So far, 12 films that contain silicon have been calculated with PBE in Quantum ESPRESSO 7.5, and their ionisation energy and minimum direct gap are listed in the table.

```
crystal         crystal structure                     film  ionisation energy (eV)  minimum direct gap (eV)
Si5Ge(11-20)                 P3m1          5.9 Å, H-capped                     4.9                    1.516
Si2Sn(100)                   C2/m         12.3 Å, H-capped                     4.5                    0.604
SiPbC2(11-20)                 R3m                    6.8 Å                     3.8                    0.256
SiGe3(10-10)               P6_3mc         13.9 Å, H-capped                     4.4                    0.628
Si3Ge(001)                   Cmcm          5.9 Å, H-capped                     4.8                    1.528
SiC(10-10)               wurtzite          8.0 Å, H-capped                     5.0                    3.157
Si5Te2S8(110)                   –  10 Å, Te at the surface                     5.8                    1.686
K2SiHF5(110)                    –   12 Å, H at the surface                     5.9                    4.739
TiSiO4(100)                  Cmmm                   15.7 Å                     7.5                    0.949
SiGeSn2(11-20)                R3m          4.3 Å, H-capped                     5.0                    1.919
Si4SO7(110)                     –   12 Å, S at the surface                     7.1                    3.113
Si2GeSn(11-20)                R3m          8.2 Å, H-capped                     4.6                    1.129
```

- At 4.739 eV, the minimum direct gap of K2SiHF5(110) is the largest in the set, while SiPbC2(11-20) comes lowest with 0.256 eV.
- Looking across the table, ionisation energy and minimum direct gap tend to rise together, although the trend is not strict.
- The trend does not hold for TiSiO4(100) and SiC(10-10). Although TiSiO4(100) has the higher ionisation energy (7.5 eV against 5.0 eV), its minimum direct gap is smaller: 0.949 eV against 3.157 eV.
- With almost equal ionisation energies, 5.8 eV for Si5Te2S8(110) and 5.9 eV for K2SiHF5(110), the two still differ in minimum direct gap: 1.686 eV against 4.739 eV.